**Band gap, electron affinity and ionisation energy of selected films that contain silicon**

Below are 6 films that contain silicon with their band gap, electron affinity and ionisation energy. The values come from PBE+D3(BJ) calculations in Quantum ESPRESSO 7.5. Structural relaxation had been carried out beforehand with PBE.

```
crystal,crystal structure,film,band gap (eV),electron affinity (eV),ionisation energy (eV)
Si3PbC4(11-20),P3m1,8.1 Å,0.3,3.9,4.20
Si2SO3(100),–,"8 Å, S at the surface",0.7,3.7,4.39
MgSiN2(11-20),R3m,6.2 Å,1.7,3.3,4.96
SiC(110),zinc blende,"6.2 Å, H-capped",2.5,2.7,5.16
SiGeO4(100),P-42_1m,8.7 Å,2.8,5.5,8.34
SiO2(100),–,"8 Å, O at the surface",4.6,4.0,8.61
```

Ranking the crystals by band gap gives precisely the ranking by ionisation energy. Of all the entries, SiO2(100) has the largest band gap, at 4.6 eV. The smallest is that of Si3PbC4(11-20), at 0.3 eV.